**On the maximum gap near the Fermi level and maximum atomic spin moment of point defects in crystals that contain antimony**

Calculations with B3LYP in VASP 6.6.1 were made for 7 point defects in crystals that contain antimony, and the maximum gap near the Fermi level and maximum atomic spin moment obtained from them are listed below. The atomic positions and cells had been relaxed with PBE before the present calculations were made.

\begin{tabular}{lrrrr}
\hline
crystal & crystal structure & defect & max. gap near the Fermi level (eV) & max. spin moment of an atom (μB) \\
\hline
Ga2InSb3 & Imm2 & Ga-on-Sb antisite (next to 2 Ga and 2 In), cell of 30 atoms & 0.5 & 0.1 \\
CoSbS & P2\_13 & S-on-Co antisite, cell of 24 atoms & 0.6 & 0.4 \\
InSb & wurtzite & In-on-Sb antisite, cell of 36 atoms & 0.6 & 0.0 \\
GaInSbAs & R3m & Sb vacancy, cell of 27 atoms & 0.6 & 0.1 \\
Mg3Sb2 & P-3m1 & Sb vacancy, cell of 29 atoms & 0.7 & 0.0 \\
K3Au3Sb2 & R-3m & Cd-doped, cell of 32 atoms & 1.1 & 0.0 \\
Ba2LaSbO6 & R-3 & F-doped, cell of 40 atoms & 2.3 & 0.3 \\
\hline
\end{tabular}

No clear relation between the maximum gap near the Fermi level and the maximum atomic spin moment appeared in this table. The largest maximum gap near the Fermi level in the table was that of F-doped Ba2LaSbO6, 2.3 eV, and the smallest was that of the Ga-on-Sb antisite in Ga2InSb3, 0.5 eV. Averaged over the 3 crystals that contain indium, the maximum gap near the Fermi level came to 0.6 eV, against 1.2 eV for the remaining crystals.